## Table of density, formation energy and mean nearest-neighbour distance: crystals with the rock-salt structure that contain oxygen

This table covers 6 crystals with the rock-salt structure that contain oxygen. Their density, formation energy and mean nearest-neighbour distance come from AM05 calculations run in SIESTA 5.4.2. No calculation enters the mean atomic mass, which the formula alone fixes.

| crystal | density (g/cm³) | formation energy (eV/atom) | mean atomic mass (u) | mean nearest-neighbour distance (Å) |
|---|---|---|---|---|
| CaO | 3.387 | -3.066 | 28.04 | 2.40 |
| MgO | 3.493 | -2.748 | 20.15 | 2.12 |
| SrO | 5.041 | -2.871 | 51.81 | 2.57 |
| BaO | 5.996 | -2.649 | 76.66 | 2.77 |
| ZnO | 6.991 | -1.426 | 40.69 | 2.13 |
| CdO | 8.157 | -1.116 | 64.20 | 2.36 |

The mean nearest-neighbour distance and the mean atomic mass mostly rise together across the table. The tendency fails for CaO and ZnO. Although CaO has the larger mean nearest-neighbour distance, 2.40 Å against 2.13 Å, its mean atomic mass of 28.04 u is lower than the 40.69 u of ZnO. The largest mean nearest-neighbour distance in the table belongs to BaO, at 2.77 Å, and the smallest to MgO, at 2.12 Å.